**Calculated volume per atom and maximum zone-centre phonon frequency without LO shift for crystals that contain oxygen**

Below are the volume per atom and maximum zone-centre phonon frequency without LO shift of 9 crystals that contain oxygen, all calculated with PET-OMat-S using UPET. Whether each of these crystals can actually be made is not something these calculations show, and some exist only on paper.

| crystal | structure | volume per atom (Å³) | max. phonon at Γ, no LO shift (cm⁻¹) |
|---|---|---|---|
| KLaCr2O6 | P4/mmm | 11.7 | 512 |
| MnIn2FeO6 | R3 | 11.8 | 552 |
| PbTiO3 | R3m | 12.9 | 568 |
| HfVO4 | P-4m2 | 10.5 | 670 |
| La2Ti2O7 | Fd-3m | 13.1 | 691 |
| TiTa2NbO8 | Pmmm | 11.9 | 725 |
| LiZr2FeO6 | Amm2 | 14.3 | 806 |
| Te2SeO9 | P-3m1 | 13.5 | 865 |
| MoTe3O12 | Im-3m | 13.9 | 913 |

Crystals with a higher maximum zone-centre phonon frequency without LO shift mostly have a larger volume per atom as well. HfVO4 does not follow this: its maximum zone-centre phonon frequency without LO shift is higher than that of MnIn2FeO6 (670 cm⁻¹ against 552 cm⁻¹), yet its volume per atom is smaller (10.5 Å³ against 11.8 Å³). At the top of the maximum zone-centre phonon frequency without LO shift range is MoTe3O12 with 913 cm⁻¹, and at the bottom is KLaCr2O6 with 512 cm⁻¹.